The following table gives calculated band gap, effective electron mass and effective hole mass for 6 crystals of space group Amm2. The calculations used AM05 and were carried out in SIESTA 5.4.2. Before these calculations, all structures had been relaxed with PBE. The mean atomic mass in the table is not a calculated result. It follows directly from the formula.

| crystal | mean atomic mass (u) | band gap (eV) | electron mass (mₑ) | hole mass (mₑ) |
|---|---|---|---|---|
| NbInGe2O6 | 45 | 2.192 | 0.810 | 0.98 |
| Ba2NbInO6 | 58 | 1.900 | 2.368 | 0.70 |
| NbInSn2O6 | 54 | 1.768 | 0.767 | 0.65 |
| Al4AsP3 | 34 | 1.251 | 0.302 | 0.30 |
| Al2Ga2AsP3 | 45 | 1.367 | 0.300 | 0.24 |
| Ga4AsP3 | 56 | 1.219 | 0.105 | 0.17 |

The band gap spans a range from 1.219 eV for Ga4AsP3 up to 2.192 eV for NbInGe2O6. Sorting by band gap and by effective hole mass gives broadly similar orders, since crystals with a larger band gap tend to have a larger effective hole mass. Al2Ga2AsP3 and Al4AsP3 go against this tendency. The band gap of Al2Ga2AsP3 (1.367 eV) is larger than that of Al4AsP3 (1.251 eV), yet its effective hole mass (0.24 mₑ) is smaller than the effective hole mass of Al4AsP3 (0.30 mₑ).